Effective electron mass, volume per atom and formation energy in crystals of two elements

Calculations with MS2 in VASP gave the effective electron mass, volume per atom and formation energy of 6 crystals of two elements. The table shows the results.

```
crystal	electron mass (mₑ)	volume per atom (Å³)	formation energy (eV/atom)
TiO2 (fluorite)	0.85	9.25	-3.03
ZrO2 (fluorite)	0.83	10.96	-3.61
HfO2 (fluorite)	0.82	10.57	-3.65
Si3N4 (P6_3/m)	0.50	10.38	-1.18
SnO2 (P6_3/mmc)	0.25	29.05	-1.33
Sn3N4 (P6_3/m)	0.08	16.64	0.20
```

Sn3N4 has the highest formation energy in the table, 0.20 eV/atom. HfO2 has the lowest, -3.65 eV/atom. The formation energy and the effective electron mass tend to move in opposite directions. A higher formation energy usually goes with a smaller effective electron mass. An exception is TiO2. Its formation energy of -3.03 eV/atom is higher than the -3.65 eV/atom of HfO2. Its effective electron mass of 0.85 mₑ is larger than the 0.82 mₑ of HfO2. The series TiO2 -3.03 eV/atom, ZrO2 -3.61 eV/atom, HfO2 -3.65 eV/atom changes one element down a group. Its formation energy goes down at each step.